Density, mean nearest-neighbour distance and formation energy calculated for crystals of space group Cm

Using UPET with PET-OMat-S+D3(BJ), we computed the density, mean nearest-neighbour distance and formation energy of 15 crystals of space group Cm. The results are listed in the table. The mean atomic mass was not calculated in the runs. It was worked out from the chemical formula.

```
crystal       density (g/cm³)  mean nearest-neighbour distance (Å)  mean atomic mass (u)  formation energy (eV/atom)
As4Se3S3                4.772                                 2.43                  63.3                     -0.1574
BiSb3Te5Se              6.856                                 2.98                 129.1                     -0.1691
AlInSbP                 4.540                                 2.49                  73.6                     -0.1764
MnCdTe2                 5.399                                 2.73                 105.6                     -0.2059
Bi4AsTe3SeBr            7.684                                 2.94                 145.3                     -0.2426
Bi2Te2Se                7.784                                 3.02                 150.4                     -0.2746
AlGa4AsP4               4.051                                 2.37                  50.5                     -0.4106
AlGaIn2Se6              5.014                                 2.50                  80.0                     -0.5635
Ga4Se3S                 4.788                                 2.43                  68.5                     -0.5932
Al3Se2S                 3.184                                 2.38                  45.2                     -0.7340
AlB5AsN5                2.507                                 1.53                  18.8                     -0.9244
WMo4S10                 5.620                                 2.40                  59.2                     -0.9991
TaNb2P3                 8.173                                 2.51                  76.6                     -1.0436
GaAlN2                  4.728                                 1.90                  31.2                     -1.0822
Zr2HfSe2S4              5.269                                 2.57                  71.9                     -1.5687
```

I found that a larger mean nearest-neighbour distance usually went together with a higher mean atomic mass. Zr2HfSe2S4 and AlGaIn2Se6 went against this. With 2.57 Å, Zr2HfSe2S4 had a larger mean nearest-neighbour distance than AlGaIn2Se6, which had 2.50 Å. Even so, the mean atomic mass of Zr2HfSe2S4, 71.9 u, was lower than that of AlGaIn2Se6, 80.0 u. The largest mean nearest-neighbour distance in the table was found for Bi2Te2Se, at 3.02 Å, while the smallest mean nearest-neighbour distance was that of AlB5AsN5, at 1.53 Å.